The following table summarises shear modulus, minimum direct gap and longitudinal speed of sound for 9 crystals of space group Pnma. The values were computed in the unnamed code at the PBEsol level.

| crystal | shear modulus (GPa) | minimum direct gap (eV) | longitudinal speed of sound (km/s) |
|---|---|---|---|
| NaMgF3 | 43.0 | 6.9 | 6.493 |
| Na2HIO | 5.2 | 3.4 | 2.679 |
| Lu3NbO7 | 80.2 | 2.8 | 5.354 |
| LaYSe3 | 23.3 | 1.7 | 3.960 |
| LaScSe3 | 31.3 | 1.2 | 4.367 |
| LaInSe3 | 20.8 | 0.9 | 3.663 |
| Ca3GeS | 22.3 | 0.7 | 5.135 |
| BaZrS3 | 31.6 | 0.6 | 4.612 |
| BaZrSe3 | 27.7 | 0.4 | 3.821 |

The shear modulus and the longitudinal speed of sound tend to rise together, with a higher shear modulus usually accompanied by a higher longitudinal speed of sound. The tendency does not hold for LaScSe3 compared with Ca3GeS. With shear modulus values of 31.3 GPa and 22.3 GPa, their longitudinal speeds of sound are 4.367 km/s and 5.135 km/s, so the longitudinal speed of sound of LaScSe3 is lower.